# Calculated mean nearest-neighbour distance, density and formation energy of crystals of two elements

For this report I calculated the mean nearest-neighbour distance, density and formation energy of 10 crystals of two elements with PET-OMAD-S, using UPET 0.3.1, and the results are collected in the table. Unlike the other columns, the mean atomic mass comes from the formula and not from the calculations.

```
crystal,structure,mean nearest-neighbour distance (Å),mean atomic mass (u),density (g/cm³),formation energy (eV/atom)
BaN2,C2/c,1.687,55,5.08,-0.67
GaN,zinc blende,1.948,42,6.11,-0.61
WN,P6_3/mmc,2.162,99,16.37,-0.37
Pt3Ge2,Cmcm,2.551,146,15.22,-0.45
Hf2S,P6_3/mmc,2.597,130,11.41,-1.12
HfCu2,I4/mmm,2.619,102,11.58,-0.14
AuHg3,Cu3Au type,3.065,200,16.28,0.07
BaS,P6_3/mmc,3.072,85,3.64,-1.99
CaBi2,Cmcm,3.251,153,8.52,-0.60
NaBi,P4/mmm,3.388,116,6.93,-0.32
```

I found the highest density for WN, at 16.37 g/cm³, while the lowest belongs to BaS, at 3.64 g/cm³. There is a rough trend in the table. The crystals with a higher formation energy usually also have a higher density. An example that breaks the pattern is GaN compared with Hf2S. Its formation energy (−0.61 eV/atom) is higher than that of Hf2S (−1.12 eV/atom), and still its density (6.11 g/cm³) is lower than the 11.41 g/cm³ of Hf2S. Likewise, HfCu2 has a higher formation energy than WN (−0.14 eV/atom and −0.37 eV/atom), while the density I calculated for HfCu2, 11.58 g/cm³, is lower than the 16.37 g/cm³ I got for WN.